For 16 crystals that contain tungsten, we calculated the volume per atom, formation energy and density with SevenNet-l3i5 in SevenNet, and the results are listed in the table. One column is not a result of the calculations at all: the mean atomic mass is given by the formula.

```
crystal	structure	volume per atom (Å³)	formation energy (eV/atom)	mean atomic mass (u)	density (g/cm³)
MnWMoB2	Cmmm	10.63	-0.4513	71.27	11.1
Nb2W3C2N3	Pm	10.74	-0.4377	80.34	12.4
HfWN2	P4/mmm	11.14	-0.8419	97.59	14.5
TiAlCo8W2	P3m1	12.05	-0.2046	76.17	10.5
WMoN	I-4m2	12.20	-0.1807	97.93	13.3
Ni3W2Si	P6_3/mmc	12.27	-0.3157	95.31	12.9
Cu12W	Im-3	12.59	0.2602	72.80	9.6
CoW	R-3m	13.44	0.0695	121.39	15.0
WMoSi3Ge	P4mm	14.14	-0.3250	72.78	8.5
AgIrW2	Pmm2	15.87	0.2954	166.94	17.5
TaWMoAs2P	Cm	16.38	-0.3654	106.93	10.8
NbWMo	P3m1	16.66	-0.1050	124.23	12.4
Ag3W4	Fmm2	16.81	0.4065	151.28	14.9
NbW	CsCl type	17.07	-0.0969	138.37	13.5
HfTiW4	F-43m	18.02	-0.1053	160.29	14.8
WSe3	ReO3 type	30.59	0.4311	105.19	5.7
```

Of all the crystals listed, WSe3 has the largest volume per atom (30.59 Å³) and MnWMoB2 the smallest (10.63 Å³). A higher mean atomic mass usually goes with a larger volume per atom in this table. This is a tendency, and it has exceptions. A counterexample is AgIrW2, which has a higher mean atomic mass than WSe3 (166.94 u against 105.19 u) and still a volume per atom that is smaller (15.87 Å³ against 30.59 Å³). The mean atomic mass hardly differs between TaWMoAs2P (106.93 u) and WSe3 (105.19 u). The volume per atom, on the other hand, does: 16.38 Å³ against 30.59 Å³.